The table summarizes PBEsol results from the unnamed code for the density of states near the Fermi level and mean nearest-neighbour distance of 7 films with (10-10) faces.

| crystal | crystal structure | film | DOS within 0.2 eV of the Fermi level (states/eV per atom) | mean nearest-neighbour distance (Å) |
|---|---|---|---|---|
| Zr2TaN3(10-10) | – | 8 Å, Ta at the surface | 0.334 | 2.19 |
| Pt2Si(10-10) | P-62m | 5.6 Å | 0.396 | 2.38 |
| NbS(10-10) | NiAs type | 8.5 Å | 0.599 | 2.42 |
| Os(10-10) | hcp | 9.4 Å | 0.968 | 2.63 |
| CuRu4(10-10) | – | 12 Å, Cu at the surface | 1.028 | 2.61 |
| InNi3(10-10) | P6_3/mmc | 9.1 Å | 1.074 | 2.46 |
| HfCr2(10-10) | P6_3/mmc | 8.6 Å | 1.194 | 2.49 |

Of all entries, HfCr2(10-10) shows the highest density of states near the Fermi level, 1.194 states/eV per atom, and Zr2TaN3(10-10) the lowest, 0.334 states/eV per atom. Broadly, crystals with a higher density of states near the Fermi level also tend to have a larger mean nearest-neighbour distance. Still, there are departures from the trend, such as InNi3(10-10) and Os(10-10). Here InNi3(10-10) has the higher density of states near the Fermi level, at 1.074 states/eV per atom against 0.968 states/eV per atom, while its mean nearest-neighbour distance is smaller, at 2.46 Å against 2.63 Å.